The table below lists the surface energy, mean nearest-neighbour distance and work function of 14 films that contain molybdenum, all calculated with PBE in GPAW.

| crystal | crystal structure | film | surface energy (J/m²) | mean nearest-neighbour distance (Å) | work function (eV) |
|---|---|---|---|---|---|
| MoSi2(0001) | P6_222 | 6.6 Å | 2.0 | 2.53 | 4.155 |
| W3Mo4(001) | C2/m | 10.5 Å | 3.2 | 2.63 | 3.815 |
| MoO2(100) | P4_2/mnm | 9.3 Å | 1.2 | 1.96 | 4.662 |
| Ti2MoSi6(001) | C222 | 6.5 Å | 1.9 | 2.57 | 3.704 |
| WMoC2(100) | Imm2 | 5.8 Å | 3.5 | 2.09 | 4.440 |
| NaMo3Se3(0001) | P6_3/m | 11.3 Å | 0.9 | 2.66 | 4.527 |
| MoC(11-20) | WC type | 5.8 Å | 3.3 | 2.09 | 4.232 |
| RuMo(11-20) | WC type | 5.5 Å | 2.6 | 2.59 | 4.337 |
| WMoSi4(100) | Cmmm | 9.1 Å | 2.2 | 2.54 | 4.289 |
| WMoN2(110) | I4mm | 4.0 Å | 1.5 | 1.98 | 3.619 |
| Ga5Mo2(100) | P4/mbm | 4.6 Å | 1.3 | 2.55 | 4.243 |
| TiMoC(11-20) | P3m1 | 7.5 Å | 3.0 | 2.06 | 3.527 |
| WMoSi2Ge2(110) | P4mm | 4.6 Å | 1.8 | 2.55 | 4.539 |
| CoNiCuMo(100) | I-4m2 | 7.2 Å | 2.4 | 2.45 | 4.710 |

The mean nearest-neighbour distance and the surface energy seem to vary independently in this set of crystals, with no clear pattern linking them.